Calculations with PBEsol in VASP have now been completed for 11 films that contain tin, and the table presents the resulting surface energy, work function and mean nearest-neighbour distance.

| crystal | crystal structure | film | surface energy (J/m²) | work function (eV) | mean nearest-neighbour distance (Å) |
|---|---|---|---|---|---|
| NaSnS2(11-20) | R-3m | 5.8 Å | 0.4 | 4.551 | 2.636 |
| AuPdSn8(010) | C222 | 17.4 Å | 0.5 | 4.053 | 2.773 |
| AuSn3(110) | P4/mmm | 8.4 Å | 0.5 | 4.362 | 2.806 |
| Li2SnPb(110) | Heusler | 7.4 Å | 0.6 | 4.005 | 2.975 |
| InAg2Sn(010) | P2_1/m | 4.9 Å | 0.6 | 4.315 | 2.863 |
| CuAg2Sn(010) | P2_1/m | 4.5 Å | 0.9 | 4.503 | 2.703 |
| PtSn(10-10) | NiAs type | 7.1 Å | 1.1 | 4.365 | 2.678 |
| RuSn2(101) | I4/mcm | 4.2 Å | 1.1 | 4.514 | 2.642 |
| NiAg2Sn(100) | P4/nmm | 6.3 Å | 1.1 | 4.558 | 2.636 |
| CoCuSn2(11-20) | P-3m1 | 7.9 Å | 1.3 | 4.495 | 2.519 |
| Hf2NiPtSn2(11-20) | R3m | 6.6 Å | 2.0 | 4.460 | 2.591 |

The table shows a tendency for the mean nearest-neighbour distance to decrease as the work function increases, though not without exceptions. One departure from the trend concerns RuSn2(101) and Hf2NiPtSn2(11-20). With a work function of 4.514 eV, RuSn2(101) lies above Hf2NiPtSn2(11-20) at 4.460 eV, but its mean nearest-neighbour distance, 2.642 Å, is larger than that of Hf2NiPtSn2(11-20), 2.591 Å. The values of work function are bounded by those of NiAg2Sn(100) and Li2SnPb(110), at 4.558 eV and 4.005 eV respectively.